For 9 crystals that contain tantalum, we calculated the transverse speed of sound, Young's modulus and bulk modulus with PBEsol, using the unnamed plane-wave code, and collect the results here.

| crystal | structure | transverse speed of sound (km/s) | Young's modulus (GPa) | bulk modulus (GPa) |
|---|---|---|---|---|
| Sr2TiTaNi2As4 | C222 | 2.10 | 80.3 | 75.9 |
| Ti6Ta | I4/mmm | 1.97 | 72.7 | 120.7 |
| LaYTa2O8 | C2 | 2.97 | 178.6 | 152.3 |
| Ti3TaGe2 | I4mm | 2.80 | 170.6 | 157.2 |
| LiTa2Mo | Heusler | 1.84 | 114.7 | 173.1 |
| Ta3Nb2 | I4/mmm | 2.04 | 156.3 | 197.2 |
| Ta2AlC | R3m | 3.33 | 323.4 | 206.3 |
| TaVC2 | R3m | 2.90 | 194.4 | 221.2 |
| Ta2NbN3 | Amm2 | 4.38 | 603.2 | 354.9 |

Of all entries, Ta2NbN3 has the highest bulk modulus, at 354.9 GPa, and Sr2TiTaNi2As4 the lowest, at 75.9 GPa. Broadly, a higher Young's modulus goes with a higher bulk modulus in this set. Compare LaYTa2O8 and LiTa2Mo: LaYTa2O8 has the higher Young's modulus, 178.6 GPa against 114.7 GPa, yet its bulk modulus of 152.3 GPa is lower than the 173.1 GPa found for LiTa2Mo. Mean bulk modulus: 117.9 GPa for the 3 crystals that contain titanium, 217.5 GPa for the others.